### A worked example: minimum direct gap and effective hole mass in crystals of space group R-3m

We calculated the minimum direct gap and effective hole mass of 8 crystals of space group R-3m with r2SCAN, running the calculations in the unnamed code. The table gathers the results. The mean atomic mass was not calculated in the usual sense. You can get it from the formula alone.

| crystal | minimum direct gap (eV) | hole mass (mₑ) | mean atomic mass (u) |
|---|---|---|---|
| Cs2Sn2O3 | 1.3 | 0.266 | 79 |
| Cs2Ge2O3 | 1.5 | 0.307 | 66 |
| Cs2Pb2O3 | 1.6 | 0.345 | 104 |
| ZnGeO2 | 0.9 | 0.671 | 43 |
| Na4HgAs2 | 1.1 | 0.678 | 63 |
| Ca3MgC4N8 | 4.3 | 0.921 | 19 |
| LiCuCl2 | 2.7 | 2.037 | 35 |
| K4CdP2 | 1.3 | 2.376 | 47 |

Of all the crystals listed, K4CdP2 has the largest effective hole mass and Cs2Sn2O3 the smallest effective hole mass, with 2.376 mₑ and 0.266 mₑ. Sort the rows by effective hole mass and the mean atomic mass mostly drops as you go, so a larger effective hole mass usually means a lower mean atomic mass. Not every pair follows this rule. K4CdP2 has a larger effective hole mass than Ca3MgC4N8 (2.376 mₑ against 0.921 mₑ), yet its mean atomic mass is higher: 47 u against 19 u.